**Computed distance to the site's neighbours and maximum atomic spin moment across gold-doped crystals**

For this exercise we computed the distance to the site's neighbours and maximum atomic spin moment of 11 gold-doped crystals with PBEsol, using VASP, and collected the results in the following table.

```
crystal     crystal structure                      defect  mean distance to neighbours (Å)  max. spin moment of an atom (μB)
FeRh                CsCl type  Au-doped, cell of 32 atoms                           2.6203                              3.12
Al4Co2CuIr               R-3m  Au-doped, cell of 32 atoms                           2.6009                              0.17
CoNi                  WC type  Au-doped, cell of 36 atoms                           2.5317                              1.67
Rb2MnF4                I4/mmm  Au-doped, cell of 28 atoms                           2.3790                              4.48
Mg2ZnO3                 P-3m1  Au-doped, cell of 24 atoms                           2.3014                              0.49
MgAlInO4                  R3m  Au-doped, cell of 28 atoms                           2.1892                              0.46
ZnSnO3                    R3c  Au-doped, cell of 40 atoms                           2.1822                              0.51
ZnGeN2                    R3m  Au-doped, cell of 28 atoms                           2.1746                              0.23
GaN               zinc blende  Au-doped, cell of 32 atoms                           2.1629                              0.52
Al2CuO4                spinel  Au-doped, cell of 28 atoms                           2.0956                              0.64
CoCuO4                   Cmmm  Au-doped, cell of 24 atoms                           1.9864                              0.95
```

As for the distance to the site's neighbours, the two ends of the range are marked by Au-doped FeRh with 2.6203 Å and by Au-doped CoCuO4 with 1.9864 Å. A plot of the maximum atomic spin moment against the distance to the site's neighbours would show the points scattered without a clear trend. The 5 crystals that contain oxygen have a mean distance to the site's neighbours of 2.1510 Å, while the others average 2.4116 Å. Compare Au-doped FeRh and Au-doped Al4Co2CuIr: their distance to the site's neighbours is almost the same (2.6203 Å and 2.6009 Å), but their maximum atomic spin moment clearly differs, 3.12 μB against 0.17 μB.